We begin with a table of 9 crystals of space group P3m1 and their elastic constant C12 and maximum zone-centre phonon frequency without LO shift. The values come from calculations with PET-OMAD-S, carried out in UPET. The column with the mean atomic mass is not calculated. Its values follow from the formula of each crystal.

```
crystal      C12 (GPa)  max. phonon at Γ, no LO shift (cm⁻¹)  mean atomic mass (u)
PdPtSbP          106.8                                   212                 113.6
AlGa2Sb3          30.1                                   316                  88.6
Li2Ga2HgAs        57.5                                   270                  71.5
WGeC2            141.8                                   675                  70.1
Mg3Cd3Se2S4       47.5                                   374                  58.0
Al6Cu3Ir          83.9                                   376                  54.5
ZnSiAsP           56.2                                   510                  49.8
YScGaN3          138.7                                   627                  40.9
YAlGaN3          152.9                                   658                  37.9
```

The maximum zone-centre phonon frequency without LO shift and the mean atomic mass tend to move in opposite directions: where the maximum zone-centre phonon frequency without LO shift is higher, the mean atomic mass is mostly lower. The tendency is not without exceptions. Compare WGeC2 with ZnSiAsP: the maximum zone-centre phonon frequency without LO shift of WGeC2, 675 cm⁻¹, is higher than the 510 cm⁻¹ of ZnSiAsP, and yet the mean atomic mass of WGeC2, 70.1 u, is higher than that of ZnSiAsP, 49.8 u. Of all the crystals listed, WGeC2 has the highest maximum zone-centre phonon frequency without LO shift, at 675 cm⁻¹. The lowest maximum zone-centre phonon frequency without LO shift belongs to PdPtSbP, at 212 cm⁻¹.